**Crystals of two elements: band gaps**

We calculated the band gaps of 10 crystals of two elements with HSE06@PBE, using GPAW, and collect the values below. The crystal structures had been relaxed with rVV10 before these calculations. No calculation was needed for the mean atomic mass, which follows from the formula.

| crystal | structure | band gap (eV) | mean atomic mass (u) |
|---|---|---|---|
| AlN | P-6m2 | 2.997 | 20.49 |
| MoS2 | P6_3/mmc | 1.381 | 53.36 |
| MoS2 | R3m | 1.354 | 53.36 |
| PbBr2 | R-3m | 3.286 | 122.34 |
| SnI2 | R-3m | 2.281 | 124.17 |
| SiP | C2/m | 1.496 | 29.53 |
| WO2 | P6_3/mmc | 1.718 | 71.95 |
| PbBr2 | CdI2 type | 3.176 | 122.34 |
| Sb2Se3 | Pnma | 1.269 | 96.09 |
| MoO3 | Pnma | 3.428 | 35.99 |

At the top of the band gap range stands MoO3 with 3.428 eV. At the bottom stands Sb2Se3 with 1.269 eV. Knowing the band gap of a crystal here says little about its mean atomic mass.